## Calculated density of states near the Fermi level and mean nearest-neighbour distance of crystals that contain aluminium

Listed here are 12 crystals that contain aluminium with their density of states near the Fermi level and mean nearest-neighbour distance. All values were calculated with HSE06 in the unnamed code.

```
crystal     structure  DOS within 0.2 eV of the Fermi level (states/eV per atom)  mean nearest-neighbour distance (Å)
TiAlCo2        P4/mmm                                                       0.45                               2.4939
Al2CoIr       Heusler                                                       0.23                               2.5236
Al2NiRh       Heusler                                                       0.48                               2.5361
Al2W5Mo         P-4m2                                                       0.34                               2.5469
Al3Pt5           Cmmm                                                       0.25                               2.5926
AlPt        CsCl type                                                       0.27                               2.6545
AlGa3Bi3As       Pmm2                                                       0.01                               2.6563
Al5Ir            Pmmm                                                       0.32                               2.6651
LaAlGa          P-6m2                                                       0.43                               2.8037
TiAl           P4/mmm                                                       0.55                               2.8127
Al5Ag          P4/mmm                                                       0.32                               2.8378
AlHg2          I4/mmm                                                       0.35                               3.0028
```

Between mean nearest-neighbour distance and density of states near the Fermi level, the table shows no evident trend. The density of states near the Fermi level ranges from 0.01 states/eV per atom for AlGa3Bi3As to 0.55 states/eV per atom for TiAl.